For 6 crystals of space group P6_3mc, the table reports the band gap and formation energy. These are calculated values: the unnamed code was used with r2SCAN+SOC throughout. The mean atomic mass in the table is not a result of the calculations. It follows directly from the chemical formula.

| crystal | mean atomic mass (u) | band gap (eV) | formation energy (eV/atom) |
|---|---|---|---|
| HgZnTe2 | 130.3 | 0.16 | -0.37 |
| ZnHgSe2 | 106.0 | 0.17 | -0.53 |
| ZnHgS2 | 82.5 | 0.82 | -0.59 |
| TaAlMoC | 79.0 | 0.00 | -0.40 |
| ZrTaAlC | 77.8 | 0.00 | -0.71 |
| TiTaAlC | 67.0 | 0.00 | -0.77 |

Among the crystals, 3 contain tantalum. Their mean band gap is 0.00 eV, compared with 0.38 eV for the others. Crystals with a larger band gap mostly have a higher mean atomic mass as well, though not in every case. ZnHgS2 and HgZnTe2 go against this tendency. The band gap of ZnHgS2 (0.82 eV) is larger than that of HgZnTe2 (0.16 eV), yet its mean atomic mass (82.5 u) is lower than the mean atomic mass of HgZnTe2 (130.3 u).